### Computed Fermi velocity and density of states near the Fermi level of crystals that contain sulfur

We calculated the Fermi velocity and density of states near the Fermi level of 6 crystals that contain sulfur with PBE in GPAW, and the table collects the results. The geometries come from an earlier relaxation with rev-vdW-DF2. The mean atomic mass is not a result of the calculations. It follows from the formula. Whether every crystal listed here can actually be made is not settled by these calculations, and some are purely hypothetical.

```
crystal         mean atomic mass (u)  mean Fermi velocity (×10⁵ m/s)  DOS within 0.2 eV of the Fermi level (states/eV per atom)
ZnCdSeS (Amm2)                  72.2                            3.79                                                        0.2
ZnPbSeS (Amm2)                  95.9                            3.55                                                        0.3
ZnGeSeS (Amm2)                  62.3                            4.70                                                        0.3
FeS (P4/nmm)                    44.0                            3.14                                                        0.5
Fe2SeS (P4mm)                   55.7                            2.73                                                        0.6
Co2SeS (P4mm)                   57.2                            2.17                                                        1.2
```

- The Fermi velocity ranges from 2.17 ×10⁵ m/s for Co2SeS to 4.70 ×10⁵ m/s for ZnGeSeS.
- A higher density of states near the Fermi level tends to go with a lower Fermi velocity in this table.
- For ZnGeSeS and ZnCdSeS, the density of states near the Fermi level is 0.3 states/eV per atom and 0.2 states/eV per atom, and the Fermi velocity is 4.70 ×10⁵ m/s and 3.79 ×10⁵ m/s. Here the crystal with the higher density of states near the Fermi level has the higher Fermi velocity, against the tendency.
- Averaged over the 3 crystals that contain zinc, the Fermi velocity is 4.01 ×10⁵ m/s. For the remaining crystals the mean is 2.68 ×10⁵ m/s.